# Calculated density of states near the Fermi level and work function of films with (10-10) faces

Listed below are 7 films with (10-10) faces, each with its density of states near the Fermi level and work function, all calculated with HISS as implemented in the unnamed plane-wave code. Relaxation of the crystal structures was carried out in advance with r2SCAN.

| crystal | crystal structure | film | DOS within 0.2 eV of the Fermi level (states/eV per atom) | work function (eV) |
|---|---|---|---|---|
| Ba2Sr7(10-10) | P-3m1 | 11.6 Å | 1.40 | 2.420 |
| Zr3Ti3SiGe2(10-10) | P-62m | 12.1 Å | 0.48 | 3.466 |
| ZrHfSn(10-10) | P-62m | 20.0 Å | 0.44 | 3.864 |
| Zr6GeBi2(10-10) | P-62m | 19.8 Å | 0.44 | 3.791 |
| Zn2Al7(10-10) | P-31m | 12.7 Å | 0.34 | 4.158 |
| ZrO(10-10) | P-62m | 12.1 Å | 0.33 | 3.706 |
| CoS(10-10) | NiAs type | 11.4 Å | 0.28 | 5.287 |

The table shows a broad inverse tendency: where the work function is larger, the density of states near the Fermi level is usually lower. One departure concerns ZrHfSn(10-10) and ZrO(10-10). With a work function of 3.864 eV, ZrHfSn(10-10) exceeds ZrO(10-10) (3.706 eV), while its density of states near the Fermi level, at 0.44 states/eV per atom, is higher than that of ZrO(10-10), at 0.33 states/eV per atom. Of the crystals listed, CoS(10-10) has the largest work function, at 5.287 eV, and Ba2Sr7(10-10) the smallest work function, at 2.420 eV.